This entry holds the maximum atomic spin moment and band gap of 8 crystals of three elements, as calculated with HSEsol in the unnamed plane-wave code. The crystal structures had been relaxed with PBEsol before these calculations. The mean atomic mass column comes from the formulas, not from the calculations.

<table>
<tr><th>crystal</th><th>max. spin moment of an atom (μB)</th><th>mean atomic mass (u)</th><th>band gap (eV)</th></tr>
<tr><td>GdNbO4 (I4_1/a)</td><td>6.94</td><td>52.4</td><td>5.426</td></tr>
<tr><td>Ho3YN4 (Pm-3m)</td><td>3.97</td><td>80.0</td><td>0.493</td></tr>
<tr><td>Fe3PO7 (R3m)</td><td>3.95</td><td>28.2</td><td>3.228</td></tr>
<tr><td>Ca3VO4 (Pm-3m)</td><td>2.35</td><td>29.4</td><td>3.946</td></tr>
<tr><td>SrRuO3 (Imma)</td><td>1.14</td><td>47.3</td><td>0.000</td></tr>
<tr><td>SrRuO3 (I4/mcm)</td><td>1.13</td><td>47.3</td><td>0.000</td></tr>
<tr><td>RuPbO3 (I4/mcm)</td><td>1.10</td><td>71.3</td><td>0.000</td></tr>
<tr><td>RuPbO3 (cubic perovskite)</td><td>1.09</td><td>71.3</td><td>0.000</td></tr>
</table>

On the whole, the band gap rises with the maximum atomic spin moment: where the maximum atomic spin moment is larger, the band gap is mostly larger too. For Ho3YN4 and Ca3VO4 the order is different: Ho3YN4 has the larger maximum atomic spin moment (3.97 μB versus 2.35 μB), while its band gap (0.493 eV) is smaller than that of Ca3VO4 (3.946 eV).